**Table of band gap and formation energy for crystals of space group I-4**

Listed below are 8 crystals of space group I-4 together with their band gap and formation energy, as obtained from calculations with r2SCAN in the unnamed code. The column for mean atomic mass requires no calculation, since it is determined by the chemical formula.

```
crystal     band gap (eV)  formation energy (eV/atom)  mean atomic mass (u)
ZnCdSi2Bi4           0.00                        0.21                 133.7
SiGe4SnPb2           0.00                        0.15                 106.5
HfZnCu2Se4           1.28                       −0.75                  85.9
Si2Ge4SnPb           0.17                        0.10                  84.1
Ga4SiGeS2            1.53                       −0.37                  55.5
AlAsO4               5.37                       −2.17                  27.7
BAsO4                5.52                       −1.83                  25.0
Si5GeN8              4.27                       −1.00                  23.2
```

Ordering the crystals by formation energy shows that the band gap mostly runs the other way. Those with a higher formation energy usually have a smaller band gap. A counterexample is provided by Ga4SiGeS2 and HfZnCu2Se4. The former has the higher formation energy, −0.37 eV/atom as opposed to −0.75 eV/atom, but the larger band gap, 1.53 eV as opposed to 1.28 eV. Taken as a group, the 5 crystals that contain silicon have a mean band gap of 1.19 eV, against 4.06 eV for the rest of the table.